**Calculated density and density of states near the Fermi level for crystals that contain zirconium**

For 20 crystals that contain zirconium, the density and density of states near the Fermi level given below were obtained from HSE06 calculations performed in the unnamed code.

```
crystal      structure  density (g/cm³)  DOS within 0.2 eV of the Fermi level (states/eV per atom)
ZrTaAlC         P6_3mc              8.3                                                       0.26
Zr3In           I4/mmm              7.2                                                       0.66
ZrTiVN3           Imm2              6.4                                                       0.38
ZrTaNb2N4         P3m1              9.9                                                       0.15
Zr2N         CdI2 type              6.7                                                       0.63
ZrSi2             Cmcm              4.9                                                       0.20
Zr3WSi2           Fmm2              8.1                                                       0.50
ZrHfTiN3          Imm2              9.0                                                       0.31
ZrTiSi2Ge2        F222              5.9                                                       0.30
ZrGe2             Cmcm              7.2                                                       0.22
ZrPt8           I4/mmm             19.6                                                       0.72
ZrNb2VN4          P3m1              7.8                                                       0.18
MgZr3           I4/mmm              5.5                                                       0.58
Zr5C2N3          P-6m2              6.9                                                       0.32
ZrHf3N4           Pmmm             12.2                                                       0.25
Zr3Al3PdRh2      P-62m              7.2                                                       0.39
ZrTaC2            R-3m             10.4                                                       0.23
ZrNb2WN4          P3m1             10.1                                                       0.32
ZrN          rock salt              7.4                                                       0.28
ZrTaCN             R3m             10.8                                                       0.25
```

The density of ZrPt8, 19.6 g/cm³, is the highest density in the set. At the other end lies ZrSi2, with 4.9 g/cm³. Sorting the crystals by density of states near the Fermi level does not produce any clear ordering in density.

The calculations say nothing about whether all of these crystals can be made, and some of them exist only on paper.